Calculations with revPBE+D3(BJ) in VASP 6.6.1 provided the band gap, volume per atom and density of 16 crystals of three elements, which are summarized in the table below. The mean atomic mass requires no calculation of the crystal. It is obtained from the formula alone.

```
crystal  structure  band gap (eV)  mean atomic mass (u)  volume per atom (Å³)  density (g/cm³)
AlB5N6       P-6m2           2.17                  13.8                  9.69             2.36
Li2BrCl       P3m1           5.56                  32.3                 21.49             2.50
Al4AsP3      P-43m           1.25                  34.5                 20.47             2.80
Al2AsP       P-4m2           1.21                  40.0                 21.09             3.15
Al4As3P      P-43m           1.34                  45.5                 21.73             3.47
Al2SbAs        R3m           0.61                  62.7                 25.45             4.09
AgHF2         R-3m           1.85                  36.7                 14.88             4.10
MgZnO2      Pmn2_1           1.78                  30.4                 11.98             4.22
Zn2SeS       P-4m2           1.80                  60.4                 20.70             4.85
Zn3CdF8      Pm-3m           3.15                  38.4                 11.63             5.48
Cu3SbP       P-6m2           0.00                  68.7                 17.90             6.37
KBiO2         R-3m           1.02                  70.0                 17.52             6.64
InAgO2        R-3m           0.30                  63.7                 14.98             7.06
RbBiO2        R-3m           0.92                  81.6                 18.73             7.24
In2BSb3      P-3m1           0.00                 101.0                 22.97             7.30
LiBiO2        R-3m           1.28                  62.0                 13.05             7.88
```

The density ranges from 2.36 g/cm³ for AlB5N6 to 7.88 g/cm³ for LiBiO2. The density and the mean atomic mass tend to rise together: a higher density usually comes with a higher mean atomic mass. An exception is found in MgZnO2 and Al2AsP. The density is 4.22 g/cm³ for MgZnO2 and 3.15 g/cm³ for Al2AsP, so MgZnO2 has the higher density, while its mean atomic mass, 30.4 u, is lower than that of Al2AsP, 40.0 u. Since density equals mean atomic mass over volume per atom, Al2AsP can be less dense than MgZnO2 despite its heavier atoms. This is the case here, because each atom of Al2AsP occupies 21.09 Å³ against 11.98 Å³ for MgZnO2. The comparison of Zn3CdF8 with Al2SbAs also runs against the tendency. Although the density of Zn3CdF8 is higher (5.48 g/cm³ against 4.09 g/cm³), its mean atomic mass of 38.4 u is lower than the 62.7 u found for Al2SbAs. Although the atoms of Al2SbAs are heavier than those of Zn3CdF8, Al2SbAs is the less dense of the two. This follows from the volume per atom, which is 25.45 Å³ for Al2SbAs and 11.63 Å³ for Zn3CdF8. Since density is mean atomic mass over volume per atom, the larger volume outweighs the heavier atoms. If the table is split into the 3 crystals that contain bismuth and the remainder, the mean density is 7.25 g/cm³ in the first group and 4.44 g/cm³ in the second.